Calculations with SevenNet-l3i5 in SevenNet 0.13.0 give the bulk modulus, longitudinal speed of sound and density shown here. The set holds 12 crystals of space group C2.

| crystal | bulk modulus (GPa) | longitudinal speed of sound (km/s) | density (g/cm³) |
|---|---|---|---|
| YInSi2O7 | 138 | 7.02 | 4.36 |
| LuYGe2O7 | 125 | 5.80 | 5.58 |
| MgZn3Ge4O12 | 62 | 4.77 | 4.74 |
| Si4GeSnO12 | 33 | 4.69 | 3.23 |
| Zn2Ge2As3P | 66 | 4.50 | 4.86 |
| Ga2In3As5 | 52 | 4.05 | 5.24 |
| Ga2CuAgTe2S2 | 51 | 3.76 | 5.24 |
| Si2TeS3 | 22 | 3.75 | 2.94 |
| Ge2SnO6 | 30 | 3.48 | 4.27 |
| CdAu3P6 | 66 | 3.36 | 7.33 |
| Si4Se7S | 18 | 3.18 | 3.58 |
| Cs2AlGaS4 | 12 | 2.53 | 3.09 |

The highest bulk modulus belongs to YInSi2O7 (138 GPa). The lowest bulk modulus belongs to Cs2AlGaS4 (12 GPa). Crystals with a higher bulk modulus mostly have a higher longitudinal speed of sound as well. The trend is not strict.

Not every crystal fits. CdAu3P6 has a higher bulk modulus than Si4GeSnO12 (66 GPa against 33 GPa), but a lower longitudinal speed of sound (3.36 km/s against 4.69 km/s). The 4 crystals that contain sulfur have a mean bulk modulus of 26 GPa. The others average 72 GPa.